# Films with (110) faces that contain boron compared by mean nearest-neighbour distance, surface energy and work function

I ran PBE calculations in VASP for 10 films with (110) faces that contain boron, and the table collects the resulting mean nearest-neighbour distance, surface energy and work function.

| crystal | crystal structure | film | mean nearest-neighbour distance (Å) | surface energy (J/m²) | work function (eV) |
|---|---|---|---|---|---|
| TaB(110) | rock salt | 11.4 Å | 2.26 | 4.083 | 4.27 |
| VB(110) | rock salt | 7.6 Å | 2.10 | 3.887 | 4.31 |
| WB(110) | I4_1/amd | 4.4 Å | 2.05 | 2.392 | 4.66 |
| MoB(110) | I4_1/amd | 4.4 Å | 2.03 | 2.657 | 4.72 |
| Co3NiB2(110) | Fmm2 | 3.6 Å | 1.96 | 2.353 | 4.55 |
| CoNiB(110) | Fmmm | 3.6 Å | 1.94 | 2.373 | 4.59 |
| Be2B(110) | antifluorite | 9.7 Å | 1.94 | 2.129 | 4.79 |
| LaB6(110) | Pm-3m | 11.8 Å | 1.87 | 2.773 | 4.90 |
| CaB6(110) | Pm-3m | 8.8 Å | 1.85 | 2.944 | 5.09 |
| Pd2BC2(110) | I4/mmm | 6.1 Å | 1.70 | 0.853 | 4.95 |

Of all the crystals in the table, CaB6(110) has the largest work function, 5.09 eV. The smallest work function, 4.27 eV, belongs to TaB(110). The work function and the mean nearest-neighbour distance largely move against each other: the larger the one, the smaller the other, as a rule.

The rule does not hold for WB(110) compared with Co3NiB2(110). Its work function is larger (4.66 eV versus 4.55 eV), but its mean nearest-neighbour distance is larger (2.05 Å versus 1.96 Å). Likewise, MoB(110) has a larger work function than CoNiB(110) (4.72 eV and 4.59 eV), while the mean nearest-neighbour distance of MoB(110), 2.03 Å, is larger than the 1.94 Å of CoNiB(110).